Using VASP 6.6.1 with r2SCAN, the band gap, ionisation energy and electron affinity were calculated for each of 19 films that contain selenium, and the table records the results.

| crystal | crystal structure | film | band gap (eV) | ionisation energy (eV) | electron affinity (eV) |
|---|---|---|---|---|---|
| MgCd5SeS5(10-10) | P31m | 12.4 Å | 2.270 | 6.4 | 4.1 |
| CdPbSe2(10-10) | P6_3mc | 11.0 Å | 1.694 | 5.5 | 3.8 |
| TlSe(101) | I4/mcm | 10.8 Å | 0.887 | 5.1 | 4.2 |
| GeSb2Te2Se2(10-11) | R-3m | 10.6 Å | 0.206 | 4.6 | 4.4 |
| Pb3Se2S(11-20) | P-3m1 | 8.5 Å | 1.456 | 4.8 | 3.3 |
| Lu2Se3(010) | Immm | 11.0 Å | 1.931 | 5.8 | 3.9 |
| Ge2TeSe(11-20) | R3m | 4.1 Å | 1.028 | 5.1 | 4.0 |
| Na2SeO4(010) | Fddd | 10.4 Å | 4.097 | 7.5 | 3.4 |
| PbSe(001) | rock salt | 18.5 Å | 1.186 | 4.6 | 3.4 |
| HgSe(110) | zinc blende | 10.9 Å | 0.530 | 5.5 | 5.0 |
| BeSe(110) | zinc blende | 14.6 Å | 2.881 | 6.2 | 3.3 |
| MgPbSe2(11-20) | R-3m | 8.1 Å | 2.136 | 5.3 | 3.2 |
| Li2Se(111) | antifluorite | 17.2 Å | 3.676 | 4.8 | 1.1 |
| ZrSeO(100) | P4/nmm | 9.1 Å | 1.387 | 5.5 | 4.1 |
| LiInSe2(010) | Pna2_1 | 8.4 Å | 2.345 | 6.3 | 3.9 |
| Zn2BeSeS2(11-20) | P3m1 | 7.5 Å | 3.195 | 6.2 | 3.0 |
| IrSnSe(100) | P2_1/c | 11.8 Å | 0.285 | 4.3 | 4.0 |
| Cd5Se4S(100) | Imm2 | 6.5 Å | 1.928 | 5.9 | 4.0 |
| MgZn3CdSe5(100) | Imm2 | 8.2 Å | 2.248 | 6.0 | 3.7 |

Of all entries, Na2SeO4(010) had the largest band gap (4.097 eV) and GeSb2Te2Se2(10-11) the smallest band gap (0.206 eV). When the crystals were compared by band gap and by ionisation energy, a larger band gap was mostly matched by a higher ionisation energy. Comparing Li2Se(111) with Cd5Se4S(100) gave a counterexample. The band gap of Li2Se(111), 3.676 eV, was larger than that of Cd5Se4S(100), 1.928 eV, whereas its ionisation energy, 4.8 eV, was lower than the 5.9 eV found for Cd5Se4S(100).